Crystals that contain calcium: band gaps

Using LAK in VASP 6.6.1, I worked out the band gaps for 9 crystals that contain calcium, and these calculated values make up the table below. All structures had first been relaxed with r2SCAN, and these relaxed structures were then used for the calculations. The column for mean atomic mass follows from the formula alone and did not need any calculation.

```
crystal             band gap (eV)  mean atomic mass (u)
CaMgHN (Imma)               2.496                    20
Ca2HgH6 (I4/mmm)            0.000                    32
SrCaTi2O6 (P4/mmm)          2.506                    32
CaZn2O3 (P3m1)              1.358                    36
SrCa3Zn2N4 (Amm2)           1.151                    39
CaZrPd4P4 (C2/m)            0.000                    68
Ca2AuN (R3m)                1.104                    73
CaAuGe (P-62m)              0.000                   103
CaBi2 (Cmcm)                0.000                   153
```

If the table is split into the 3 crystals that contain nitrogen and the remainder, the mean band gap is 1.584 eV for the first group and 0.644 eV for the second. There is a general tendency for the band gap to be smaller where the mean atomic mass is higher. SrCa3Zn2N4 goes against this. Its mean atomic mass is higher than that of Ca2HgH6 (39 u against 32 u), yet its band gap is larger (1.151 eV against 0.000 eV).